Worked example: maximum gap near the Fermi level and distance to the site's neighbours of point defects in crystals that contain sulfur

We start from 18 point defects in crystals that contain sulfur. For each of them the table gives the maximum gap near the Fermi level and distance to the site's neighbours, calculated at the PBEsol level with VASP.

| crystal | crystal structure | defect | max. gap near the Fermi level (eV) | mean distance to neighbours (Å) |
|---|---|---|---|---|
| Li3NbS4 | P-43m | As-doped, cell of 32 atoms | 1.901 | 2.68 |
| Na2Zn2S3 | P2_1/c | Mg-doped, cell of 28 atoms | 1.884 | 2.47 |
| Mg4Te2SeS | Amm2 | I-doped, cell of 32 atoms | 1.746 | 3.01 |
| Zn2SeS | R3m | 14.3% P | 1.534 | 2.29 |
| SrAgSF | P4/nmm | Bi-doped, cell of 32 atoms | 1.435 | 2.67 |
| CdZnS2 | R3m | Ga-doped, cell of 28 atoms | 1.045 | 2.43 |
| CdS | wurtzite | Se-doped, cell of 36 atoms | 1.043 | 2.62 |
| Mg2ZnCdS4 | Pm | Sb-doped, cell of 32 atoms | 0.923 | 2.71 |
| MgIn2S4 | I4_1/amd | Sn-doped, cell of 28 atoms | 0.915 | 2.67 |
| BaAg2S2 | P-3m1 | 25% K | 0.873 | 3.11 |
| ZnS | P6_3mc | 16.7% Cl | 0.787 | 2.63 |
| SnS2 | – | Sb-doped, sheet, cell of 36 atoms | 0.737 | 2.90 |
| CdPbS2 | R-3m | Bi-doped, cell of 28 atoms | 0.729 | 2.85 |
| K2Sb4S7 | C2/c | Si-doped, cell of 26 atoms | 0.656 | 2.14 |
| Cd6Se5S | P3m1 | Te-doped, cell of 36 atoms | 0.490 | 2.77 |
| Mg7CdTe2S6 | P3m1 | 4.76% Au | 0.381 | 2.64 |
| ZnCd3Se2S2 | Pmm2 | 25% As | 0.365 | 2.57 |
| Cd2HgS3 | I-4m2 | P-doped, cell of 30 atoms | 0.353 | 2.48 |

The distance to the site's neighbours does not follow the maximum gap near the Fermi level in any recognisable way in this set.